## Calculated maximum zone-centre phonon frequency without LO shift and Fermi velocity of crystals of three elements

The table lists the maximum zone-centre phonon frequency without LO shift and Fermi velocity of 9 crystals of three elements, all calculated with PBEsol in VASP.

```
crystal     structure  max. phonon at Γ, no LO shift (cm⁻¹)  mean Fermi velocity (×10⁵ m/s)
BaMg2Pb        P4/mmm                                194.61                            5.14
NbSiC2            R3m                                700.00                            3.42
V2CrFe         P4/mmm                                358.00                            2.43
InAuTe2          R-3m                                120.05                            7.95
TiInRh2       Heusler                                205.23                            2.47
CoWSi    half-Heusler                                336.51                            2.25
SrCaHg2       Heusler                                152.21                            6.68
TaSnC2          P-4m2                                642.45                            5.18
LiSnBi   half-Heusler                                171.66                            6.07
```

Taken over the whole table, a lower maximum zone-centre phonon frequency without LO shift is mostly found together with a higher Fermi velocity. An exception is NbSiC2 against CoWSi: NbSiC2 has the higher Fermi velocity of the two (3.42 ×10⁵ m/s against 2.25 ×10⁵ m/s), yet its maximum zone-centre phonon frequency without LO shift of 700.00 cm⁻¹ is higher than that of CoWSi (336.51 cm⁻¹). The highest Fermi velocity in the table belongs to InAuTe2 (7.95 ×10⁵ m/s), the lowest to CoWSi (2.25 ×10⁵ m/s). With a Fermi velocity of 5.14 ×10⁵ m/s for BaMg2Pb and 5.18 ×10⁵ m/s for TaSnC2, the two are almost alike in this respect, while their maximum zone-centre phonon frequencies without LO shift of 194.61 cm⁻¹ and 642.45 cm⁻¹ differ clearly.